### Elastic constant C11, elastic constant C12 and elastic constant C13 across crystals that contain germanium

We calculate the elastic constant C11, elastic constant C12 and elastic constant C13 of 10 crystals that contain germanium with MACE-MPA-0, using MACE 0.3.16, and collect the results in the table below.

| crystal | structure | C11 (GPa) | C12 (GPa) | C13 (GPa) |
|---|---|---|---|---|
| Ti3V2Ge3 | P6_3/mcm | 282 | 154.8 | 63 |
| Mg2NbGeO6 | R3 | 249 | 107.2 | 83 |
| CoPdSiGe | P4mm | 166 | 145.5 | 111 |
| Zn3GeO4 | P3m1 | 141 | 89.2 | 53 |
| LiLaCu4Ge4 | P4mm | 115 | 40.0 | 58 |
| SrGaGeH | P3m1 | 104 | 25.4 | 25 |
| KAlGeO4 | P6_3 | 90 | 28.2 | 26 |
| Al3Ge | P6_3/mmc | 84 | 57.0 | 47 |
| Ge5Sn7 | P3m1 | 65 | 34.5 | 30 |
| MgGeBiN | P3m1 | 59 | 29.5 | 20 |

Of all crystals listed, Ti3V2Ge3 shows the highest elastic constant C11, at 282 GPa, while MgGeBiN shows the lowest, at 59 GPa. In most cases, the crystal with the higher elastic constant C11 also has the higher elastic constant C13. Ti3V2Ge3 departs from this trend: its elastic constant C11 is higher than that of CoPdSiGe (282 GPa against 166 GPa), yet its elastic constant C13 is lower (63 GPa against 111 GPa).